Calculated mean nearest-neighbour distance, minimum direct gap and energy above the bulk of sheets that contain molybdenum

Using the unnamed code, the mean nearest-neighbour distance, minimum direct gap and energy above the bulk were calculated at the PBE+D3(BJ) level for 10 sheets that contain molybdenum, and the values are summarised in the following table.

```
crystal            form  mean nearest-neighbour distance (Å)  minimum direct gap (eV)  energy above the bulk (J/m²)
MoSeS      single layer                               2.4421                      1.6                         0.529
Mo3TeSeS4  single layer                               2.4466                      1.6                         0.545
W2MoSeS5   single layer                               2.4184                      1.8                         0.546
Mo3Se2S4   single layer                               2.4286                      1.7                         0.549
NbReMoS6       2 layers                               2.4002                      1.2                         0.552
W2MoS6         2 layers                               2.4044                      1.6                         0.564
WMo2S6         4 layers                               2.4023                      0.9                         0.575
MoSe2          2 layers                               2.5278                      1.5                         0.580
WMoSe3S        4 layers                               2.4684                      0.7                         0.605
MoPBr      single layer                               2.5090                      0.3                         0.967
```

Values of the minimum direct gap range from 0.3 eV for MoPBr to 1.8 eV for W2MoSeS5. The energy above the bulk broadly decreases as the minimum direct gap increases across the table. This tendency is not without exceptions. W2MoSeS5 has a larger minimum direct gap than MoSeS (1.8 eV against 1.6 eV), yet its energy above the bulk is higher (0.546 J/m² against 0.529 J/m²). Mo3Se2S4 and Mo3TeSeS4 likewise run against the trend, since Mo3Se2S4 has the larger minimum direct gap (1.7 eV against 1.6 eV) but a higher energy above the bulk (0.549 J/m² against 0.545 J/m²). The 6 crystals that contain selenium have a mean minimum direct gap of 1.5 eV, compared with 1.0 eV for the remainder.